Table of electron affinity and minimum direct gap: films that contain aluminium

We calculated the electron affinity and minimum direct gap of 10 films that contain aluminium with LAK in VASP and give the results in the table. Before these calculations, the structures had been relaxed with PBE.

```
crystal            crystal structure    film  electron affinity (eV)  minimum direct gap (eV)
LaAlO3(100)                   I4/mcm  10.8 Å                   2.186                    4.300
AlGaO3(100)                     C2/m  11.8 Å                   3.428                    3.805
AlB3N4(11-20)                   P3m1   6.8 Å                   2.949                    2.649
Al2AsP(11-20)                   P3m1  11.9 Å                   3.618                    2.267
Al4InAs2P3(11-20)                R3m   8.0 Å                   3.973                    2.085
Al2PN(11-20)                    P3m1   8.7 Å                   3.593                    1.779
Al2SbP(11-20)                    R3m  16.6 Å                   4.002                    1.431
Al2GaAs2P(010)                  Imm2   6.0 Å                   4.733                    1.086
AlGaIn2As4(010)                   Cm   6.3 Å                   4.500                    1.000
Al2BiAs(11-20)                  P3m1   6.4 Å                   4.282                    0.763
```

The minimum direct gap and the electron affinity tend to run against each other. A larger minimum direct gap usually comes with a smaller electron affinity. One case against the tendency: Al2GaAs2P(010) has a minimum direct gap of 1.086 eV and Al2BiAs(11-20) one of 0.763 eV, but the electron affinity of Al2GaAs2P(010) (4.733 eV) is larger than that of Al2BiAs(11-20) (4.282 eV). The mean minimum direct gap is 1.440 eV for the 5 crystals that contain arsenic and 2.793 eV for those that do not. The minimum direct gap ranges from 0.763 eV for Al2BiAs(11-20) up to 4.300 eV for LaAlO3(100).